This section looks at 14 crystals that contain tin. For each of them, the mean nearest-neighbour distance, bulk modulus, shear modulus and elastic constant C44 were calculated with optB88-vdW, using SIESTA.

| crystal | structure | mean nearest-neighbour distance (Å) | bulk modulus (GPa) | shear modulus (GPa) | C44 (GPa) |
|---|---|---|---|---|---|
| Pt3Sn | Cu3Au type | 2.8855 | 198.7 | 58.4 | 70 |
| TiCo2Sn | Heusler | 2.6357 | 176.5 | 73.6 | 91 |
| Mg4SiSnO8 | F-43m | 1.9024 | 149.1 | 80.0 | 93 |
| NiSn | CsCl type | 2.7689 | 123.2 | 11.2 | 6 |
| Rb2Sn2O5 | P4/mmm | 2.2622 | 73.0 | 31.1 | 31 |
| Ca3SnO | Pm-3m | 2.6071 | 58.8 | 49.3 | 53 |
| CdSnP2 | I-42d | 2.5824 | 56.1 | 27.3 | 36 |
| LiMgAgSn | F-43m | 2.9261 | 53.9 | 13.4 | 40 |
| Sn4Se3S | Pm-3m | 3.0366 | 52.0 | 29.4 | 18 |
| Sr3SnO | Pm-3m | 2.7849 | 49.5 | 39.4 | 41 |
| Mg2Sn | antifluorite | 2.9473 | 41.3 | 29.5 | 33 |
| SnS2 | CdI2 type | 2.6389 | 37.8 | 22.5 | 13 |
| SnS2 | P6_3mc | 2.6374 | 37.4 | 22.3 | 12 |
| SnO | P4/nmm | 2.2836 | 36.1 | 20.4 | 21 |

Of the crystals in the table, Mg4SiSnO8 has the highest elastic constant C44, at 93 GPa, and NiSn has the lowest elastic constant C44, at 6 GPa. As a rough trend, the shear modulus is higher for crystals whose elastic constant C44 is higher.

LiMgAgSn and Sn4Se3S go against this tendency. LiMgAgSn has the higher elastic constant C44 of the two (40 GPa against 18 GPa), but its shear modulus (13.4 GPa) is lower than that of Sn4Se3S (29.4 GPa). For the crystals that contain sulfur, 3 in total, the mean elastic constant C44 is 14 GPa. For the rest it is 47 GPa.